### Table of minimum direct gaps for crystals with the wurtzite structure

We calculated the minimum direct gaps of 11 crystals with the wurtzite structure. The method was PW91, and the program was Elk 10.4.9. The results are in the table. The crystal structures had been relaxed with PBEsol before these calculations. Unlike the other columns, the mean atomic mass was not computed. It was derived from the formula.

| crystal | minimum direct gap (eV) | mean atomic mass (u) |
|---|---|---|
| CdTe | 0.7 | 120.0 |
| CdSe | 0.6 | 95.7 |
| GaAs | 0.4 | 72.3 |
| CdS | 1.2 | 72.2 |
| ZnSe | 1.4 | 72.2 |
| MgSe | 2.6 | 51.6 |
| GaP | 1.4 | 50.3 |
| BP | 2.8 | 20.9 |
| AlN | 4.2 | 20.5 |
| MgO | 3.5 | 20.2 |
| BN | 8.3 | 12.4 |

Of all the crystals, BN reached the largest minimum direct gap: 8.3 eV. GaAs had the smallest minimum direct gap: 0.4 eV. A higher mean atomic mass generally went with a smaller minimum direct gap. This was a tendency, not a strict rule. CdTe went against this. Its mean atomic mass was higher than that of GaAs (120.0 u against 72.3 u). Yet its minimum direct gap was larger: 0.7 eV against 0.4 eV. Among the crystals that contain cadmium, 3 in all, the minimum direct gap averaged 0.8 eV. The remaining crystals averaged 3.1 eV. Down one group, the minimum direct gap showed no steady trend: CdS 1.2 eV, CdSe 0.6 eV, CdTe 0.7 eV.